Below are the mean nearest-neighbour distance and density of 16 crystals of space group Cmmm. We calculated them with PBE, using GPAW 26.7.0.

| crystal | mean nearest-neighbour distance (Å) | density (g/cm³) |
|---|---|---|
| BaLaAl8 | 2.8051 | 3.627 |
| ZrSi3O8 | 1.8313 | 4.507 |
| BaScInSi2 | 2.7850 | 4.679 |
| TiNb3O8 | 2.0091 | 5.413 |
| W2MoO9 | 1.9117 | 5.509 |
| Ge3SnO4 | 2.3924 | 5.844 |
| Tl4Br3Cl | 3.4404 | 7.053 |
| Al3Rh2Ru | 2.5868 | 7.908 |
| CeNi4Ge | 2.5091 | 8.613 |
| TaBiO4 | 2.0572 | 8.647 |
| CeNi4Sn | 2.5474 | 8.707 |
| HfTi | 2.9472 | 9.426 |
| Hf3NbO8 | 2.1850 | 9.629 |
| CeNi4Pb | 2.5404 | 9.890 |
| AlCu2Ir | 2.5551 | 10.764 |
| TaCo2Mo | 2.6575 | 12.087 |

Of all the crystals here, TaCo2Mo has the highest density: 12.087 g/cm³. At the other end sits BaLaAl8, with 3.627 g/cm³. There is no clear link between density and mean nearest-neighbour distance in this table. Look at this series, where one element moves down a group: CeNi4Ge 8.613 g/cm³, CeNi4Sn 8.707 g/cm³, CeNi4Pb 9.890 g/cm³. The density rises at every step. Volumes from PBE tend to be a little too large. So the densities are a little too low.